Here we have 7 crystals of two elements. For each one the table gives the volume per atom and density of states near the Fermi level. These are calculated values, from PBEsol runs in SIESTA 5.4.2.

<table>
<tr><th>crystal</th><th>volume per atom (Å³)</th><th>DOS within 0.2 eV of the Fermi level (states/eV per atom)</th></tr>
<tr><td>VMo7 (P4/mmm)</td><td>15.118</td><td>0.577</td></tr>
<tr><td>CoSe2 (Pnnm)</td><td>17.042</td><td>0.854</td></tr>
<tr><td>ScAl2 (P6/mmm)</td><td>18.111</td><td>0.390</td></tr>
<tr><td>Al5In2 (C2/m)</td><td>19.412</td><td>0.403</td></tr>
<tr><td>Mg2Pt (antifluorite)</td><td>20.081</td><td>0.288</td></tr>
<tr><td>In4Au3 (I4/mmm)</td><td>20.936</td><td>0.293</td></tr>
<tr><td>AuHg (NiAs type)</td><td>22.392</td><td>0.232</td></tr>
</table>

For AuHg the volume per atom is 22.392 Å³. No crystal in the table goes above that. For VMo7 it is 15.118 Å³, and none goes below. The volume per atom and the density of states near the Fermi level tend to move in opposite directions in this table. A crystal with a larger volume per atom will most often have a lower density of states near the Fermi level. A few may break the pattern. Not every pair follows the trend. For CoSe2 the volume per atom is 17.042 Å³ and the density of states near the Fermi level is 0.854 states/eV per atom. For VMo7 they are 15.118 Å³ and 0.577 states/eV per atom. So CoSe2 has the larger volume per atom, but its density of states near the Fermi level is higher.